Computed formation energy, density and volume per atom for crystals of space group P-6m2

Calculations with PBEsol in VASP gave the formation energy, density and volume per atom listed here for 11 crystals of space group P-6m2.

| crystal | formation energy (eV/atom) | density (g/cm³) | volume per atom (Å³) |
|---|---|---|---|
| Ni2HgSn | -0.141 | 10.76 | 16.8 |
| Al2Ni7Sn2 | -0.307 | 8.10 | 13.1 |
| Al7Ni | -0.090 | 3.37 | 15.3 |
| Cd4CuAs3 | 0.137 | 7.14 | 21.5 |
| In3Ni6Cu2Ag | 0.105 | 8.44 | 15.3 |
| Ni4SiGe | -0.455 | 8.42 | 11.0 |
| LiNbO2 | -1.960 | 5.53 | 9.9 |
| Mg2MoN2Cl | -0.749 | 4.41 | 13.1 |
| VCrMo2N4 | -0.838 | 8.14 | 8.9 |
| ScTaGeO | -1.175 | 9.18 | 14.2 |
| MgSc2C2 | 0.143 | 2.99 | 15.4 |

On the whole, the formation energy rose with the volume per atom, though not in every case. This did not hold for ScTaGeO and Ni4SiGe. ScTaGeO had a larger volume per atom (14.2 Å³, against 11.0 Å³ for Ni4SiGe), and yet its formation energy was lower: -1.175 eV/atom against -0.455 eV/atom. Of all entries, the volume per atom was largest for Cd4CuAs3 (21.5 Å³) and smallest for VCrMo2N4 (8.9 Å³).